Exercise: comparing defect formation energy, maximum shift of a host atom and outward shift of the neighbours across cadmium vacancies

The following table collects the defect formation energy, maximum shift of a host atom and outward shift of the neighbours for 9 cadmium vacancies. Every entry comes from a calculation with r2SCAN in VASP 6.6.1.

| crystal | crystal structure | defect | defect formation energy (eV) | max. shift of a host atom (Å) | mean outward shift of neighbours (Å) |
|---|---|---|---|---|---|
| ZnCd5Te3Se3 | Cm | Cd vacancy (site 1 of 5), cell of 35 atoms | 3.2 | 0.39 | -0.171 |
| MgZnCd4Se6 | Cm | Cd vacancy (site 4 of 4), cell of 35 atoms | 3.8 | 0.27 | -0.181 |
| CdCu2SnTe4 | I-42m | Cd vacancy, cell of 31 atoms | 1.7 | 0.23 | -0.225 |
| CdCu2GeSe4 | I-42m | Cd vacancy, cell of 31 atoms | 1.9 | 0.22 | -0.213 |
| Cd3HgSeS3 | P3m1 | Cd vacancy (site 1 of 3), cell of 31 atoms | 4.2 | 0.22 | -0.045 |
| Zn2CdS3 | P3m1 | Cd vacancy, cell of 23 atoms | 3.9 | 0.21 | -0.163 |
| ZnCd5O6 | P-3m1 | Cd vacancy (site 1 of 3), cell of 35 atoms | 4.6 | 0.15 | 0.147 |
| CdSe2 | Pa-3 | Cd vacancy, cell of 23 atoms | 1.1 | 0.07 | -0.040 |
| CdAg3 | P6_3/mmc | Cd vacancy, cell of 23 atoms | 0.8 | 0.06 | -0.043 |

In most rows, the maximum shift of a host atom is smaller when the outward shift of the neighbours is larger. This is a tendency rather than a strict rule. A departure from this is found for the Cd vacancy in ZnCd5Te3Se3 and the Cd vacancy in CdCu2SnTe4. Although the outward shift of the neighbours of the Cd vacancy in ZnCd5Te3Se3 is larger (-0.171 Å versus -0.225 Å), its maximum shift of a host atom is larger (0.39 Å versus 0.23 Å).